I used VASP 6.6.1 with PBEsol to calculate the maximum gap near the Fermi level, distance to the site's neighbours and change in volume per atom of 9 germanium-doped crystals. The table collects the results.

```json
[
  {"crystal": "AlGa2InSb3P", "crystal structure": "Pm", "defect": "Ge-doped, cell of 32 atoms", "max. gap near the Fermi level (eV)": 0.219, "mean distance to neighbours (Å)": 2.6615, "change in volume (%)": 0.6},
  {"crystal": "Al2AsP", "crystal structure": "R3m", "defect": "Ge-doped, −1% biaxial strain in the (0001) plane, cell of 28 atoms", "max. gap near the Fermi level (eV)": 1.176, "mean distance to neighbours (Å)": 2.4211, "change in volume (%)": 0.2},
  {"crystal": "LaBiO3", "crystal structure": "R3c", "defect": "Ge-doped, cell of 30 atoms", "max. gap near the Fermi level (eV)": 1.587, "mean distance to neighbours (Å)": 2.2088, "change in volume (%)": -3.0},
  {"crystal": "Sc3InN4", "crystal structure": "R-3m", "defect": "Ge-doped, cell of 32 atoms", "max. gap near the Fermi level (eV)": 0.389, "mean distance to neighbours (Å)": 2.1335, "change in volume (%)": -2.0},
  {"crystal": "BP", "crystal structure": "wurtzite", "defect": "Ge-doped, cell of 36 atoms", "max. gap near the Fermi level (eV)": 0.642, "mean distance to neighbours (Å)": 2.0511, "change in volume (%)": 0.8},
  {"crystal": "Sr4As2O", "crystal structure": "I4/mmm", "defect": "Ge-doped, cell of 35 atoms", "max. gap near the Fermi level (eV)": 0.637, "mean distance to neighbours (Å)": 3.3601, "change in volume (%)": 0.5},
  {"crystal": "SiC", "crystal structure": "wurtzite", "defect": "Ge-doped, cell of 36 atoms", "max. gap near the Fermi level (eV)": 1.508, "mean distance to neighbours (Å)": 2.1846, "change in volume (%)": 4.5},
  {"crystal": "Ga3InAs2P2", "crystal structure": "R3m", "defect": "Ge-doped, cell of 32 atoms", "max. gap near the Fermi level (eV)": 0.231, "mean distance to neighbours (Å)": 2.4485, "change in volume (%)": 0.5},
  {"crystal": "ZrPtSi", "crystal structure": "half-Heusler", "defect": "Ge-doped, cell of 24 atoms", "max. gap near the Fermi level (eV)": 1.369, "mean distance to neighbours (Å)": 2.6622, "change in volume (%)": 0.4}
]
```

The maximum gap near the Fermi level and the distance to the site's neighbours do not appear to be related in any clear way here. No crystal here has a distance to the site's neighbours above that of Ge-doped Sr4As2O (3.3601 Å) or below that of Ge-doped BP (2.0511 Å).